**Net spin moment per atom, density of states near the Fermi level and degree of spin polarisation near the Fermi level of crystals that contain sulfur**

I ran LDA calculations in GPAW for 14 crystals that contain sulfur, and the table collects their net spin moment per atom, density of states near the Fermi level and degree of spin polarisation near the Fermi level. Structure relaxation was done earlier with PBE+D3(BJ), and I kept those structures here. I took the mean atomic mass straight from the formula, not from the calculations.

| crystal | net moment per atom (μB) | mean atomic mass (u) | DOS within 0.2 eV of the Fermi level (states/eV per atom) | degree of spin polarisation (%) |
|---|---|---|---|---|
| VWTe2S2 (P3m1) | 0.10 | 92 | 0.444 | 31.66 |
| VWSe3S (P3m1) | 0.09 | 84 | 0.431 | 11.60 |
| HfVSe3S (P3m1) | 0.15 | 83 | 0.389 | 28.20 |
| VPtSe2S2 (P-3m1) | 0.21 | 78 | 0.484 | 73.72 |
| VReTeS3 (P3m1) | 0.07 | 77 | 0.888 | 13.75 |
| VPt2S6 (C2/m) | 0.12 | 70 | 0.458 | 77.55 |
| Hf2VS6 (C2/m) | 0.10 | 67 | 0.499 | 75.14 |
| VPtS4 (P2/m) | 0.18 | 62 | 0.440 | 72.02 |
| ZrVSe2S2 (P-3m1) | 0.18 | 61 | 0.446 | 55.61 |
| ZrVSe2S2 (P3m1) | 0.17 | 61 | 0.393 | 50.78 |
| TaMnS4 (P-6m2) | 0.17 | 61 | 0.692 | 26.96 |
| HfNbVS6 (P3m1) | 0.10 | 57 | 0.454 | 18.14 |
| V2AsPS6 (Cm) | 0.40 | 40 | 0.572 | 90.17 |
| TiPS3 (R-3) | 0.00 | 35 | 0.597 | 2.57 |

Of all entries, V2AsPS6 has the largest net spin moment per atom, at 0.40 μB, and TiPS3 has the smallest, at 0.00 μB. I see a general tendency for a higher degree of spin polarisation near the Fermi level to go with a larger net spin moment per atom. One exception is Hf2VS6: its degree of spin polarisation near the Fermi level is higher than that of TaMnS4 (75.14 % against 26.96 %), yet its net spin moment per atom is smaller (0.10 μB against 0.17 μB). A further case is VPt2S6 compared with ZrVSe2S2 (P-3m1). Its degree of spin polarisation near the Fermi level is higher (77.55 % versus 55.61 %), and still the net spin moment per atom comes out smaller for VPt2S6, at 0.12 μB against 0.18 μB for ZrVSe2S2 (P-3m1).